### Results: densities of states near the Fermi level of crystals that contain palladium

For 16 crystals that contain palladium, we calculated the densities of states near the Fermi level with LAK in VASP, and the results are collected below. Before these calculations, all structures had been relaxed using PBEsol. The mean atomic mass is not a calculated result. It follows directly from the chemical formula.

```
crystal             DOS within 0.2 eV of the Fermi level (states/eV per atom)  mean atomic mass (u)
AuPdSn8 (C222)                                                          0.315                 125.3
PdPtGe (Amm2)                                                           0.223                 124.7
NiPdGe2 (Pmn2_1)                                                        0.283                  77.6
Ni2Pd3PtSi3 (Amm2)                                                      0.202                  79.6
TiPdGe (P4/nmm)                                                         0.718                  75.6
AuPd3Sn2 (P-3m1)                                                        0.333                 125.6
PdSnSb2 (R3m)                                                           0.366                 117.2
InCuAgPd (P3m1)                                                         0.332                  98.2
Au2PdPbO4 (I-4m2)                                                       0.318                  96.4
PdPtSiGe (Pmc2_1)                                                       0.235                 100.6
PdPtTe2Se2 (Pm)                                                         0.367                 119.1
InPd5As (P4/mmm)                                                        0.158                 103.1
Pd2Ge (P6_3/mmc)                                                        0.435                  95.2
PdPtSi (Amm2)                                                           0.199                 109.9
PdPtSiSn (Pmc2_1)                                                       0.216                 112.1
Ag2PdPbO4 (I-4m2)                                                       0.369                  74.2
```

Set against each other, the density of states near the Fermi level and the mean atomic mass of these crystals show no clear connection. PdPtTe2Se2 and Ag2PdPbO4 have almost the same density of states near the Fermi level (0.367 states/eV per atom and 0.369 states/eV per atom), but their mean atomic mass differs clearly: 119.1 u against 74.2 u.